Each of the 13 point defects in crystals that contain silicon in the table was calculated with r2SCAN in VASP, and the columns give the maximum atomic spin moment and maximum gap near the Fermi level that came out.

```
crystal	crystal structure	defect	max. spin moment of an atom (μB)	max. gap near the Fermi level (eV)
SiC	wurtzite	2.78% Au	0.6	1.17
SiGeN2O	P2_1	16.7% As	0.4	1.95
TiSiC2	R3m	As-doped, cell of 48 atoms	0.1	0.66
Si5C3	P-43m	C interstitial, cell of 33 atoms	0.4	0.47
NaSi2N3	Cmc2_1	N vacancy (5-fold site), cell of 35 atoms	0.2	1.73
Zr3Si3N8	R3	N interstitial, cell of 29 atoms	0.1	2.84
SrSiO3	cubic perovskite	Sb-doped, cell of 40 atoms	0.3	2.27
KAlSiO4	P31c	Ga-doped, cell of 42 atoms	0.2	4.95
HfSiN2O	P2_1	In-doped, cell of 30 atoms	0.5	3.04
Si5SnC6	P31m	Fe-doped, cell of 36 atoms	3.3	0.84
Zn4SiSnO8	F-43m	N-doped, cell of 56 atoms	0.4	1.37
ZnCu2SiSe4	Pmn2_1	Sb-doped, cell of 32 atoms	0.1	0.60
SiGeSn2O8	P2	Sn vacancy (site 1 of 2), cell of 47 atoms	0.7	2.01
```

In the maximum gap near the Fermi level column the two ends are Ga-doped KAlSiO4 and the C interstitial in Si5C3: Ga-doped KAlSiO4 has the largest maximum gap near the Fermi level with 4.95 eV, and the C interstitial in Si5C3 the smallest maximum gap near the Fermi level with 0.47 eV. Taken side by side, the maximum gap near the Fermi level and the maximum atomic spin moment of these crystals scatter without a clear pattern.